# Sheets that contain sulfur: ionisation energy, minimum direct gap and electron affinity

The table below holds 7 sheets that contain sulfur. Its columns give the ionisation energy, minimum direct gap and electron affinity. The values come from calculations with vdW-DF-cx in VASP. Structure relaxation was done separately, with PBE+D3(BJ).

```
crystal,form,ionisation energy (eV),minimum direct gap (eV),electron affinity (eV)
In2SeS,4 layers,5.66,0.83,4.86
In2S3,2 layers,6.81,0.91,6.05
ZrHf2S6,2 layers,6.42,1.15,5.38
Mo2Se3S,2 layers,5.51,1.31,4.36
Cu2WS4,4 layers,5.77,1.53,4.38
MoS2,4 layers,5.36,1.73,4.47
GaS,"parallel, S over S",6.17,2.30,3.94
```

In2S3 has the largest electron affinity here, 6.05 eV. GaS has the smallest, 3.94 eV. Look at the electron affinity and the minimum direct gap side by side. Where the electron affinity is larger, the minimum direct gap is mostly smaller. Compare MoS2 with Mo2Se3S. The electron affinity of MoS2 is larger, 4.47 eV against 4.36 eV. But the minimum direct gap of MoS2 is larger, 1.73 eV against 1.31 eV.